Listed below are 13 films with (110) faces together with their surface energy and work function, as calculated in VASP at the PBEsol level.

| crystal | crystal structure | film | surface energy (J/m²) | work function (eV) |
|---|---|---|---|---|
| Cd2SeS(110) | P4/mmm | 11.0 Å | 0.3 | 5.147 |
| NaPb(110) | P4/mmm | 9.5 Å | 0.4 | 3.392 |
| MgHg2(110) | I4/mmm | 10.8 Å | 0.4 | 4.012 |
| SnSe(110) | rock salt | 10.6 Å | 0.5 | 4.091 |
| PbS(110) | rock salt | 6.3 Å | 0.7 | 4.312 |
| MgCuBi(110) | half-Heusler | 11.2 Å | 0.7 | 4.106 |
| LiAl(110) | Fd-3m | 4.5 Å | 0.8 | 3.707 |
| LaSe(110) | rock salt | 6.4 Å | 1.0 | 2.475 |
| AlGaCu(110) | half-Heusler | 12.2 Å | 1.3 | 4.553 |
| TiNiSn(110) | half-Heusler | 10.4 Å | 2.1 | 4.353 |
| TiZn(110) | CsCl type | 13.1 Å | 2.1 | 4.636 |
| RuOsB4(110) | Pmm2 | 12.2 Å | 2.3 | 5.475 |
| Ta2N(110) | I4_1/amd | 6.2 Å | 3.2 | 3.746 |

Of the crystals listed, Ta2N(110) has the highest surface energy (3.2 J/m²) and Cd2SeS(110) the lowest (0.3 J/m²). Across the table, the surface energy does not follow the work function in any clear way. The crystals LiAl(110) and Ta2N(110) have nearly the same work function (3.707 eV and 3.746 eV) but clearly different surface energies (0.8 J/m² and 3.2 J/m²).